For 15 crystals of space group Fm-3m that contain oxygen, the lattice parameter a, elastic constant C12 and shear modulus were computed at the MACE-MPA-0 level in MACE 0.3.16 and are listed here.

```
crystal    a (Å)  C12 (GPa)  shear modulus (GPa)
MnCd2SiO6   7.42      146.7                69.83
Ti2SnPbO6   7.91      126.5                86.18
LaYGa2O6    7.76      125.9                96.86
YScAl2O6    7.35      115.7               125.23
Sr2SbPO6    8.02       98.8                34.31
Ba2ZrTiO6   8.28       97.1                88.86
Ba2ZrNbO6   8.41       86.4                75.53
SrZr2PbO6   8.41       84.9                81.75
Ba2ZrHfO6   8.46       84.5                91.04
Sr2TiPbO6   8.22       81.7                68.91
Sr2MgWO6    8.03       80.8                79.01
BaCaSn2O6   8.26       80.2                85.26
Ba2LiReO6   8.24       64.9                36.88
PaBa2NdO6   9.04       64.0                49.06
Sr2MgBiO6   8.32       60.0                50.66
```

As a tendency, a larger lattice parameter a went with a lower elastic constant C12 in this table. Ba2ZrNbO6 and Ba2LiReO6 went against the tendency. The lattice parameter a was larger for Ba2ZrNbO6 (8.41 Å) than for Ba2LiReO6 (8.24 Å), while the elastic constant C12 of Ba2ZrNbO6 (86.4 GPa) was higher than that of Ba2LiReO6 (64.9 GPa). Another case that did not fit was Ba2ZrTiO6 compared with Sr2MgWO6. With 8.28 Å, Ba2ZrTiO6 had the larger lattice parameter a of the two (Sr2MgWO6: 8.03 Å). Its elastic constant C12, however, was higher, with 97.1 GPa for Ba2ZrTiO6 and 80.8 GPa for Sr2MgWO6. At the top of the range for lattice parameter a was PaBa2NdO6 with 9.04 Å. At the bottom was YScAl2O6 with 7.35 Å.